For this exercise I calculated the minimum direct gaps of 7 crystals that contain magnesium with LAK, running VASP, and collected the results in the table below. The crystal structures come from an earlier relaxation with r2SCAN. The mean atomic mass in the table is not a result of the calculations. It follows from the formula alone.

```
crystal               minimum direct gap (eV)  mean atomic mass (u)
MgO (rock salt)                          5.93                 20.15
Sr2MgSi2O7 (P-42_1m)                     5.56                 30.64
MgZn3O4 (Cm)                             2.03                 35.56
MgCuP (Pnma)                             1.14                 39.61
MgZn4S5 (R3m)                            3.31                 44.61
BaMgSn2O6 (P4/mmm)                       2.44                 49.50
KMgBi (P4/nmm)                           0.64                 90.79
```

A larger minimum direct gap tends to come with a lower mean atomic mass here, although the pattern is not strict. Among the exceptions I count MgZn4S5 and MgZn3O4. Here the crystal with the larger minimum direct gap, MgZn4S5 (3.31 eV against 2.03 eV), has the higher mean atomic mass (44.61 u against 35.56 u).

I also find an exception in BaMgSn2O6 and MgCuP. With a larger minimum direct gap than MgCuP (2.44 eV versus 1.14 eV), BaMgSn2O6 still has a higher mean atomic mass, 49.50 u versus 39.61 u. The largest minimum direct gap in the table belongs to MgO (5.93 eV), the smallest to KMgBi (0.64 eV). Averaged over the 4 crystals that contain oxygen, the minimum direct gap is 3.99 eV, against 1.70 eV for the rest.